## Calculated distance to the site's neighbours and change in volume per atom of magnesium-doped crystals

This section turns to 14 magnesium-doped crystals, whose distance to the site's neighbours and change in volume per atom were computed with PBE as implemented in VASP 6.6.1 and are listed in the table that follows.

| crystal | crystal structure | defect | mean distance to neighbours (Å) | change in volume (%) |
|---|---|---|---|---|
| K2NaInP2 | C2/c | Mg-doped, cell of 24 atoms | 2.66 | -1.083 |
| BaAgAs | P6_3/mmc | Mg-doped, cell of 24 atoms | 2.65 | 0.634 |
| GaInSbAs | R3m | Mg-doped, cell of 28 atoms | 2.71 | -1.364 |
| Si3Ge | P3m1 | Mg-doped, cell of 36 atoms | 2.58 | 1.617 |
| NaAuF4 | I4/mcm | Mg-doped, cell of 24 atoms | 1.95 | -4.495 |
| Na2TaNbO6 | R3 | Mg-doped, cell of 30 atoms | 2.22 | -1.930 |
| Zn2SeS | P3m1 | Mg-doped, +3% biaxial strain in the (0001) plane, cell of 36 atoms | 2.54 | 0.219 |
| Ag3SbS3 | R3c | Mg-doped, cell of 28 atoms | 2.38 | -0.251 |
| LiZnN | half-Heusler | Mg-doped, cell of 48 atoms | 2.12 | 2.541 |
| InCu7O4 | C2/m | Mg-doped, cell of 24 atoms | 1.95 | -0.407 |
| CuAgS | Pnma | Mg-doped, cell of 24 atoms | 2.44 | 4.419 |
| Si7Ge3 | R3m | Mg-doped, cell of 30 atoms | 2.56 | 1.694 |
| Si11Ge | P3m1 | Mg-doped, cell of 48 atoms | 2.57 | 1.046 |
| AlGaIn4Sb6 | Pm | Mg-doped, cell of 24 atoms | 2.80 | -0.790 |

Averaging the distance to the site's neighbours separately gives 2.63 Å for the 3 crystals that contain antimony and 2.39 Å for the rest of the table. For the crystals considered here, knowing the change in volume per atom says little about the distance to the site's neighbours, as no consistent relation between them can be seen.